### Calculated Poisson's ratio and maximum zone-centre phonon frequency without LO shift of crystals that contain nitrogen

We calculated the Poisson's ratio and maximum zone-centre phonon frequency without LO shift of 10 crystals that contain nitrogen with PET-MAD-S 1.6 in UPET. The results are collected in the table below.

```json
[
  {"crystal": "CuSbN2 (I-42d)", "Poisson's ratio": 0.355, "max. phonon at Γ, no LO shift (cm⁻¹)": 638.9},
  {"crystal": "In5Sb2AsN2 (C2)", "Poisson's ratio": 0.312, "max. phonon at Γ, no LO shift (cm⁻¹)": 482.1},
  {"crystal": "GaInAsN (Cm)", "Poisson's ratio": 0.304, "max. phonon at Γ, no LO shift (cm⁻¹)": 573.9},
  {"crystal": "LiTa2SbN4 (I-4m2)", "Poisson's ratio": 0.302, "max. phonon at Γ, no LO shift (cm⁻¹)": 554.7},
  {"crystal": "HfNb2N3 (C2/m)", "Poisson's ratio": 0.295, "max. phonon at Γ, no LO shift (cm⁻¹)": 551.3},
  {"crystal": "Al2Ga3Sb3N2 (Imm2)", "Poisson's ratio": 0.292, "max. phonon at Γ, no LO shift (cm⁻¹)": 696.1},
  {"crystal": "Al2GaSbN2 (Cm)", "Poisson's ratio": 0.268, "max. phonon at Γ, no LO shift (cm⁻¹)": 695.5},
  {"crystal": "Hf2NbMoN4 (P-6m2)", "Poisson's ratio": 0.222, "max. phonon at Γ, no LO shift (cm⁻¹)": 668.9},
  {"crystal": "YScAl2N4 (R3m)", "Poisson's ratio": 0.220, "max. phonon at Γ, no LO shift (cm⁻¹)": 733.9},
  {"crystal": "Ta2Nb3VN6 (P3m1)", "Poisson's ratio": 0.200, "max. phonon at Γ, no LO shift (cm⁻¹)": 803.8}
]
```

The table shows a tendency for the maximum zone-centre phonon frequency without LO shift to decrease as the Poisson's ratio increases. Some crystals do not fit this tendency. Compare CuSbN2 and HfNb2N3. CuSbN2 has the higher Poisson's ratio, 0.355 against 0.295. Its maximum zone-centre phonon frequency without LO shift, however, is higher: 638.9 cm⁻¹ against 551.3 cm⁻¹. Al2Ga3Sb3N2 and Hf2NbMoN4 break the tendency too. The Poisson's ratio of Al2Ga3Sb3N2 is higher, at 0.292 compared with 0.222 for Hf2NbMoN4, but its maximum zone-centre phonon frequency without LO shift is higher, at 696.1 cm⁻¹ compared with 668.9 cm⁻¹. For HfNb2N3 and Al2Ga3Sb3N2, the Poisson's ratio is 0.295 and 0.292, respectively, which is nearly the same. The maximum zone-centre phonon frequency without LO shift is 551.3 cm⁻¹ and 696.1 cm⁻¹, which is clearly different. The mean Poisson's ratio is 0.306 for the 5 crystals that contain antimony and 0.248 for the crystals that do not. Among these crystals, the Poisson's ratio ranges from 0.200 for Ta2Nb3VN6 to 0.355 for CuSbN2.